For 6 crystals of space group I4/mmm, the formation energy, maximum atomic spin moment and volume per atom given here were computed at the PBE level using VASP. The mean atomic mass is not a calculated result but follows directly from the chemical formula.

| crystal | formation energy (eV/atom) | max. spin moment of an atom (μB) | mean atomic mass (u) | volume per atom (Å³) |
|---|---|---|---|---|
| Ti4Co4Ge7 | -0.507 | 0.00 | 62.37 | 14.1 |
| CaAl8Ni4 | -0.529 | 0.00 | 37.75 | 14.5 |
| ScCoNiSi3 | -0.644 | 0.00 | 41.14 | 14.3 |
| Hf2VN3 | -1.496 | 1.32 | 74.99 | 11.0 |
| ZnFeRuGe | -0.001 | 1.64 | 73.73 | 13.3 |
| EuRh2As2 | -0.824 | 6.55 | 101.52 | 19.2 |

In general, the maximum atomic spin moment rises with the mean atomic mass, though not in every case. A case that does not fit is the comparison of Hf2VN3 (mean atomic mass 74.99 u, maximum atomic spin moment 1.32 μB) with ZnFeRuGe (mean atomic mass 73.73 u, maximum atomic spin moment 1.64 μB), where the higher mean atomic mass is accompanied by a smaller maximum atomic spin moment.